## Results for crystals that contain lanthanum: elastic constant C12 and longitudinal speed of sound

We computed the elastic constant C12 and longitudinal speed of sound of 14 crystals that contain lanthanum at the PET-MAD-S 1.6 level in UPET 0.3.1, and the table gathers the values. We include the mean atomic mass for reference. It is obtained from the formula, not computed.

```
crystal,C12 (GPa),mean atomic mass (u),longitudinal speed of sound (km/s)
LiLaCu2P2 (P-3m1),46.11,55.81,5.1
LaLuV2O8 (I-4m2),42.39,45.31,5.6
La2Au2GeSn (P3m1),59.53,143.85,3.4
SrLa (WC type),15.57,113.27,2.5
LaAg (CsCl type),49.35,123.39,2.9
La3YC (Pm-3m),18.02,103.53,3.3
LaGa3Au (I-4m2),42.11,109.01,3.7
NaLaTeSe (R3m),21.05,92.12,3.5
LaCdHg2 (Heusler),54.36,163.12,2.8
Li2LaYCu4P4 (P-3m1),51.13,51.65,5.3
La4SbAs3 (Pm-3m),15.06,112.77,4.3
LaB6 (Pm-3m),40.93,29.11,7.3
LaSc2S4I (P4/mmm),57.24,60.50,4.4
La2TiMoN4 (P-6m2),94.75,59.71,6.6
```

Crystals with a higher longitudinal speed of sound tend to have a lower mean atomic mass, though not necessarily without exceptions. One departure concerns La2Au2GeSn and SrLa. With 3.4 km/s, La2Au2GeSn has a higher longitudinal speed of sound than SrLa with 2.5 km/s, but its mean atomic mass is higher: 143.85 u compared with 113.27 u. The tendency also fails for La4SbAs3 compared with La3YC. The longitudinal speed of sound of La4SbAs3 is higher (4.3 km/s against 3.3 km/s), and yet its mean atomic mass is higher than that of La3YC (112.77 u against 103.53 u).